### Minimum direct gap, surface energy and mean nearest-neighbour distance of films that contain lutetium

This table covers 10 films that contain lutetium. Listed are minimum direct gap, surface energy and mean nearest-neighbour distance, calculated at the r2SCAN level with the unnamed plane-wave code.

```
crystal          crystal structure    film  minimum direct gap (eV)  surface energy (J/m²)  mean nearest-neighbour distance (Å)
Lu2Se3(010)                   Immm   5.5 Å                      2.4                    0.4                                 2.70
Lu4S5O(100)                     C2  19.6 Å                      3.0                    0.7                                 2.42
NaLuSeS(110)                I4_1md  11.9 Å                      2.5                    0.7                                 2.66
Ba3Lu2O6(101)               I4/mmm   8.4 Å                      3.1                    0.8                                 2.25
LuVO4(110)                I4_1/amd   5.0 Å                      3.4                    0.9                                 1.79
La3LuO6(010)                    Cm   7.7 Å                      3.2                    1.0                                 2.24
LuTaO4(010)                     Pc  10.1 Å                      4.2                    1.0                                 1.97
Lu2YN3(010)                   Immm   9.6 Å                      0.5                    1.2                                 2.31
LuGaO3(001)                   C2/m  11.9 Å                      2.2                    1.8                                 1.90
Lu2Si3N4O3(100)            P-42_1m   7.6 Å                      1.7                    2.7                                 1.72
```

In most pairs of crystals, the one with the larger mean nearest-neighbour distance has the lower surface energy. Lu2YN3(010) and LuVO4(110) do not fit this pattern. Mean nearest-neighbour distance is larger for Lu2YN3(010) (2.31 Å against 1.79 Å), while its surface energy is higher (1.2 J/m² against 0.9 J/m²). Values of surface energy range from 0.4 J/m² for Lu2Se3(010) to 2.7 J/m² for Lu2Si3N4O3(100).